We calculated the density and mean nearest-neighbour distance of 13 crystals that contain lanthanum with PBE, using GPAW 26.7.0, and the results are collected in the table. The mean atomic mass is not a calculated result. It follows directly from the formula.

| crystal | density (g/cm³) | mean nearest-neighbour distance (Å) | mean atomic mass (u) |
|---|---|---|---|
| LaYAl2O6 (Fm-3m) | 5.8 | 2.0423 | 37.8 |
| Ba2LaCu3O7 (Pmmm) | 6.4 | 2.1322 | 55.1 |
| Sr2LaTaO6 (P4/mmm) | 5.9 | 2.2668 | 59.1 |
| LaCo3Si2 (P6/mmm) | 7.1 | 2.4686 | 62.0 |
| Na3CaLaSe4 (P-43m) | 3.1 | 2.8768 | 62.6 |
| LaLuO3 (P3m1) | 8.0 | 2.2948 | 72.4 |
| LaCeZn17 (R3m) | 7.3 | 2.6529 | 73.2 |
| LaMg2Ag (Heusler) | 5.1 | 3.1524 | 73.8 |
| LaMnFeGe2 (I-4m2) | 7.3 | 2.5813 | 79.0 |
| LaAl3Au (I4mm) | 6.5 | 2.6942 | 83.4 |
| KLaHf2Se6 (P4/mmm) | 5.9 | 2.8017 | 100.9 |
| La12AlGaAs2 (I4/mmm) | 6.7 | 3.4517 | 119.6 |
| LaPb3 (Cu3Au type) | 10.3 | 3.5136 | 190.1 |

As a rule, though not a strict one, the crystals with a larger mean nearest-neighbour distance are also those with a higher mean atomic mass. One exception is Na3CaLaSe4 compared with LaMnFeGe2. Although the mean nearest-neighbour distance of Na3CaLaSe4 is larger, at 2.8768 Å against 2.5813 Å, its mean atomic mass of 62.6 u is lower than the 79.0 u of LaMnFeGe2. Likewise, when we compare LaMg2Ag with LaAl3Au, LaMg2Ag has the larger mean nearest-neighbour distance of the two, at 3.1524 Å versus 2.6942 Å, whereas its mean atomic mass, 73.8 u, is lower than that of LaAl3Au, which is 83.4 u. The mean nearest-neighbour distance spans from 2.0423 Å for LaYAl2O6 up to 3.5136 Å for LaPb3.